## Change in volume per atom, maximum atomic spin moment and distance to the site's neighbours: calculated values for germanium-doped crystals that contain nitrogen

For 8 germanium-doped crystals that contain nitrogen, the change in volume per atom, maximum atomic spin moment and distance to the site's neighbours were calculated with PBEsol in VASP 6.6.1. The results are listed in the table below.

<table>
<tr><th>crystal</th><th>crystal structure</th><th>defect</th><th>change in volume (%)</th><th>max. spin moment of an atom (μB)</th><th>mean distance to neighbours (Å)</th></tr>
<tr><td>AlInB4N6</td><td>Cm</td><td>Ge-doped, cell of 36 atoms</td><td>3.898</td><td>0.05</td><td>1.85</td></tr>
<tr><td>ZnN2O6</td><td>Pa-3</td><td>Ge-doped, cell of 36 atoms</td><td>4.373</td><td>0.09</td><td>1.69</td></tr>
<tr><td>YAl5N6</td><td>P3m1</td><td>Ge-doped, cell of 36 atoms</td><td>0.844</td><td>0.15</td><td>1.90</td></tr>
<tr><td>AlGa2N3</td><td>I-4m2</td><td>Ge-doped, cell of 30 atoms</td><td>5.240</td><td>0.24</td><td>2.28</td></tr>
<tr><td>Sc2Al3InN6</td><td>P31m</td><td>Ge-doped, cell of 36 atoms</td><td>4.442</td><td>0.27</td><td>2.41</td></tr>
<tr><td>AlN</td><td>zinc blende</td><td>Ge-doped, cell of 32 atoms</td><td>5.573</td><td>0.28</td><td>2.27</td></tr>
<tr><td>Si3N4</td><td>P31c</td><td>Ge-doped, cell of 28 atoms</td><td>3.887</td><td>0.32</td><td>2.25</td></tr>
<tr><td>GaNO4</td><td>I-4</td><td>Ge-doped, cell of 24 atoms</td><td>0.253</td><td>0.38</td><td>1.80</td></tr>
</table>

The maximum atomic spin moment is largest for Ge-doped GaNO4 (0.38 μB) and smallest for Ge-doped AlInB4N6 (0.05 μB). Sorted by distance to the site's neighbours, the crystals show no systematic order in maximum atomic spin moment.